The values in the following table are formation energy, shear modulus and elastic constant C12 for 6 crystals that contain oxygen, all computed with PBE+D3(BJ) in SIESTA 5.4.2.

| crystal | structure | formation energy (eV/atom) | shear modulus (GPa) | C12 (GPa) |
|---|---|---|---|---|
| Ba2NaClO6 | Fm-3m | -1.559 | 59 | 60.3 |
| Sr2InSbO6 | P4/mmm | -2.091 | 56 | 65.4 |
| Ba2InSbO6 | P4/mmm | -2.142 | 77 | 66.6 |
| CaZn3O4 | P-43m | -1.935 | 19 | 99.2 |
| MgZnO2 | I-42d | -2.056 | 42 | 124.7 |
| Zn3CdO4 | P-43m | -1.441 | 30 | 145.2 |

There is a tendency for the elastic constant C12 to go down as the shear modulus goes up, with some exceptions. The tendency does not hold for Ba2InSbO6 and Ba2NaClO6. Although Ba2InSbO6 has the higher shear modulus, 77 GPa compared with 59 GPa, its elastic constant C12 of 66.6 GPa is higher than the 60.3 GPa of Ba2NaClO6. The mean elastic constant C12 is 123.0 GPa for the 3 crystals that contain zinc and 64.1 GPa for the rest.